This table gives calculated band gaps for 12 crystals that contain silicon. The calculations used LDA and were run in ABINIT 10.8.3. The geometries come from an earlier relaxation with PBE. The chemical formula fixes the mean atomic mass, so this quantity requires no calculation.

```
crystal     structure  mean atomic mass (u)  band gap (eV)
Ag2Si2O5           P2                    39            1.0
Si5GeN8            Pm                    23            3.8
NbWMoSi6         I4mm                    60            0.0
Na2Si2O5         Ccc2                    20            4.1
InAgSi2O6       I-42m                    37            0.2
Mg2SiSnO6          R3                    29            3.3
HfTaSi2Ge2         C2                    93            0.0
SiO2         fluorite                    20            1.8
TaSi2          I4/mmm                    79            0.0
WSi2           I4/mmm                    80            0.0
SiO2             Ima2                    20            5.6
HfSiO4        P-42_1m                    45            3.0
```

In most cases, a crystal with a larger band gap than another has the lower mean atomic mass of the two. Compared with SiO2 (fluorite), Si5GeN8 has a larger band gap (3.8 eV versus 1.8 eV) but a higher mean atomic mass (23 u versus 20 u), contrary to the general pattern. The 7 crystals that contain oxygen have a mean band gap of 2.7 eV, compared with 0.8 eV for the rest.